# Calculated mean nearest-neighbour distance, formation energy and density of crystals of space group Cm that contain arsenic

This section reports the mean nearest-neighbour distance, formation energy and density of 11 crystals of space group Cm that contain arsenic. The values were computed at the PBE level using VASP 6.6.1. The mean atomic mass is determined by the formula and does not depend on the calculations.

```
crystal         mean nearest-neighbour distance (Å)  mean atomic mass (u)  formation energy (eV/atom)  density (g/cm³)
Al2Ga3As4P                                     2.44                  59.4                     -0.4153             4.27
Ga2Sb2AsN3                                     2.06                  62.5                      0.1218             5.16
GaInAsN                                        2.19                  68.4                      0.0810             5.84
Ag2As2Se3S3                                    2.39                  69.9                      0.0001             4.37
AlGaSbAs                                       2.54                  73.3                     -0.2745             4.56
Ga2InAs3                                       2.52                  79.8                     -0.2801             5.16
AlGa2In2Sb2As3                                 2.57                  86.4                     -0.2420             5.05
GaIn2As3                                       2.57                  87.4                     -0.2602             5.25
AlGa2In9As12                                   2.60                  87.5                     -0.2566             5.16
AlGa5Sb5As                                     2.63                  88.3                     -0.1673             5.05
Bi7As3                                         2.87                 168.8                      0.0447             8.55
```

The mean nearest-neighbour distance ranges from 2.06 Å for Ga2Sb2AsN3 to 2.87 Å for Bi7As3. A higher mean atomic mass usually goes together with a larger mean nearest-neighbour distance in this table. The tendency does not hold for GaInAsN and Al2Ga3As4P: GaInAsN has the higher mean atomic mass, 68.4 u against 59.4 u, but a smaller mean nearest-neighbour distance, 2.19 Å against 2.44 Å.

Volumes calculated with PBE are usually slightly larger than measured. This makes the densities slightly too low.